Minimum optical phonon frequency, mean nearest-neighbour distance and density, calculated with PBEsol in Quantum ESPRESSO 7.5, for 8 crystals that contain titanium. Values are below.

| crystal | structure | min. optical phonon at Γ (cm⁻¹) | mean nearest-neighbour distance (Å) | density (g/cm³) |
|---|---|---|---|---|
| TiTaMo2 | Cmm2 | 90.56 | 2.68 | 10.92 |
| TiTaRu2 | P4/mmm | 129.14 | 2.66 | 12.13 |
| Ti2IrMo | Heusler | 175.80 | 2.67 | 10.84 |
| TiWCN | R3m | 176.66 | 2.12 | 10.83 |
| Ti3CN2 | P-3m1 | 182.02 | 2.11 | 5.35 |
| TiCo3 | Cu3Au type | 188.52 | 2.51 | 8.33 |
| TiNb2C3 | Immm | 192.52 | 2.18 | 7.00 |
| Ti2N2O | I4/mmm | 201.47 | 1.88 | 3.33 |

For minimum optical phonon frequency, Ti2N2O is at the top with 201.47 cm⁻¹ and TiTaMo2 at the bottom with 90.56 cm⁻¹. As density goes up, minimum optical phonon frequency mostly goes down. A few rows do not fit. Compare TiTaRu2 and TiTaMo2. TiTaRu2 has the higher density, 12.13 g/cm³ against 10.92 g/cm³. But its minimum optical phonon frequency is higher, 129.14 cm⁻¹ against 90.56 cm⁻¹.